Densities of states near the Fermi level of crystals of space group P4/mmm that contain oxygen: calculated values

This table holds calculated densities of states near the Fermi level for 8 crystals of space group P4/mmm that contain oxygen. The calculations used HSE06 and were run in the unnamed code. The crystal structures used here had been relaxed beforehand with r2SCAN. The mean atomic mass is fixed by the formula of each crystal, so it is not an output of the calculations.

```
crystal    mean atomic mass (u)  DOS within 0.2 eV of the Fermi level (states/eV per atom)
SrLuFe2O5                 50.47                                                      0.017
SrYFe2O5                  40.91                                                      0.021
SrLaFe2O5                 46.47                                                      0.064
LuAl2GaO6                 39.47                                                      0.091
SrAgO2                    56.87                                                      0.127
SrCuO2                    45.79                                                      0.138
Zr2Hf2O                  111.09                                                      0.532
SrLiO2                    31.64                                                      0.598
```

The density of states near the Fermi level is highest for SrLiO2 (0.598 states/eV per atom) and lowest for SrLuFe2O5 (0.017 states/eV per atom). I see no clear connection between the density of states near the Fermi level and the mean atomic mass of these crystals. I split the table into the 3 crystals that contain iron and the others. The mean density of states near the Fermi level is 0.034 states/eV per atom in the first group and 0.297 states/eV per atom in the second.